Crystals that contain chlorine, calculated band gaps

Calculations with LDA in GPAW 26.7.0 gave the band gaps of 16 crystals that contain chlorine, which are listed here. The crystal structures had been relaxed beforehand with r2SCAN+D3(BJ). The mean atomic mass is derived from the formula of each crystal and is not a calculated quantity.

```
crystal               mean atomic mass (u)  band gap (eV)
CuH12C4N20Cl2 (P4nc)                 12.17          0.531
H5SeC9ClO (P-1)                      14.33          1.135
TiCl2F2 (Cmmm)                       31.35          1.023
TiClO (Pmmn)                         33.11          0.000
AlCl3 (C2/m)                         33.33          5.118
SiGeP2Cl2 (Pmm2)                     38.93          0.000
ZrCl3 (P6_3/mcm)                     49.39          0.000
Rb2CdCl2F2 (P4/mmm)                  56.03          3.122
LiBiSCl2 (Cmcm)                      63.78          2.176
SiGeSb2Cl2 (Pmm2)                    69.19          0.000
NbI2Cl2 (Immm)                       83.52          0.846
AgBiSCl2 (Cmcm)                      83.96          0.910
Te3Cl2 (P2_1/c)                      90.74          1.252
SiGeBi2Cl2 (Pmm2)                    98.26          0.000
Bi2SeSCl2 (Pmc2_1)                   99.98          1.655
Y2Bi2SbCl (P3m1)                    125.50          0.000
```

The band gap varies without clear dependence on the mean atomic mass in this table. The mean atomic mass of TiClO (33.11 u) is close to that of AlCl3 (33.33 u), whereas the band gap differs markedly, at 0.000 eV and 5.118 eV. The mean band gap is 0.000 eV among the 3 crystals that contain germanium and 1.367 eV among the others.

Measured band gaps are usually larger than those obtained with LDA.